The substitution energy and distance to the site's neighbours of indium-doped crystals

Here we compare 10 indium-doped crystals by their substitution energy and distance to the site's neighbours. The values are not measured but calculated, with LDA in VASP 6.6.1.

```
crystal     crystal structure                                                             defect  substitution energy (eV)  mean distance to neighbours (Å)
MgSc4Al2Cd               R-3m                                         In-doped, cell of 32 atoms                      -0.8                            2.953
SiGeO4                   Cmmm                                         In-doped, cell of 24 atoms                       3.5                            2.043
Ge3Sn3N8                   Pm                                         In-doped, cell of 28 atoms                       1.5                            2.058
HfGeO4                   Cmmm                                         In-doped, cell of 24 atoms                       1.9                            2.140
GaAlP2                     Cm                                         In-doped, cell of 32 atoms                       0.5                            2.486
Si2GeO6                    C2                                         In-doped, cell of 36 atoms                       3.7                            1.997
Al2AsP                   P3m1                                         In-doped, cell of 36 atoms                       0.7                            2.564
Si                   I4_1/amd                                         In-doped, cell of 48 atoms                       0.6                            2.749
SiGe3                   P-6m2                                         In-doped, cell of 32 atoms                       0.7                            2.533
SnO2                 P4_2/mnm  In-doped, +3% biaxial strain in the (001) plane, cell of 24 atoms                       2.3                            2.143
```

Crystals with a higher substitution energy mostly have a smaller distance to the site's neighbours. Not every pair fits, however. For In-doped Al2AsP and In-doped GaAlP2 the substitution energy is 0.7 eV and 0.5 eV, and the distance to the site's neighbours is 2.564 Å and 2.486 Å, so the higher substitution energy here goes with the larger distance to the site's neighbours. Another counter-example is provided by In-doped SnO2 and In-doped Ge3Sn3N8. Of the two, In-doped SnO2 has the higher substitution energy (2.3 eV against 1.5 eV), but its distance to the site's neighbours (2.143 Å) is larger than that of In-doped Ge3Sn3N8 (2.058 Å). If we separate the 4 crystals that contain oxygen from the rest, we find a mean distance to the site's neighbours of 2.081 Å for them and of 2.557 Å for the others. These are neutral defects, and the energies quoted assume that atoms are exchanged with the pure elements.